## Densities of states near the Fermi level in a set of crystals that contain vanadium

Listed here are 8 crystals that contain vanadium together with their densities of states near the Fermi level. The values come from rSCAN calculations run in VASP 6.6.1. Structural relaxation was done beforehand, with PBE. Mean atomic masses are derived from the formulas and are not outputs of the calculations.

```
crystal,structure,DOS within 0.2 eV of the Fermi level (states/eV per atom),mean atomic mass (u)
ZrVW,Imma,1.169,108.67
CaV2As2,P-3m1,0.432,58.36
Ba2ZrVO6,P4/mmm,0.214,51.28
Nb3VN4,R-3m,0.601,48.21
V3Si,Pm-3n,1.445,45.23
V3IrO6,R3m,0.478,44.10
VN,rock salt,0.830,32.47
VCrO4,Cmmm,0.334,27.82
```

- At 1.445 states/eV per atom, the density of states near the Fermi level of V3Si is the highest in the set. At the other end is Ba2ZrVO6, with 0.214 states/eV per atom.
- The mean atomic mass does not follow the density of states near the Fermi level in any clear way across this set.
- Of the crystals listed, 3 contain oxygen. Their mean density of states near the Fermi level is 0.342 states/eV per atom, compared with 0.895 states/eV per atom for the others.